Here we look at 8 point defects in crystals that contain sulfur. For each one, the table gives the change in volume per atom, maximum gap near the Fermi level and distance to the site's neighbours as calculated with rev-vdW-DF2 using VASP 6.6.1.

```
crystal	crystal structure	defect	change in volume (%)	max. gap near the Fermi level (eV)	mean distance to neighbours (Å)
Ga4Se3S	P3m1	6.25% Si	-0.48	0.6	2.40
GeS	Pnma	P-doped, cell of 32 atoms	-1.13	0.9	2.44
MoS2	P6_3/mmc	12.5% Sb	3.95	0.3	2.54
HfTiS4	P-3m1	Sc-doped, cell of 24 atoms	0.84	0.3	2.54
AgBiSCl2	Cmcm	Zr-doped, cell of 30 atoms	-1.67	1.2	2.71
GeSb2S4	R3m	Se-doped, cell of 28 atoms	0.75	0.3	2.79
Ge2SeS	Pmn2_1	25% Cl	0.29	0.4	2.82
GeSnS2	Pmn2_1	Cl-doped, cell of 32 atoms	-0.60	0.5	2.90
```

As a general pattern, the maximum gap near the Fermi level tends to be smaller where the change in volume per atom is larger. Some crystals may not follow it. Exceptions do occur, such as Ga4Se3S with 6.25% Si compared with Cl-doped GeSnS2. With -0.48 % against -0.60 %, Ga4Se3S with 6.25% Si has the larger change in volume per atom, but its maximum gap near the Fermi level (0.6 eV) is larger than that of Cl-doped GeSnS2 (0.5 eV).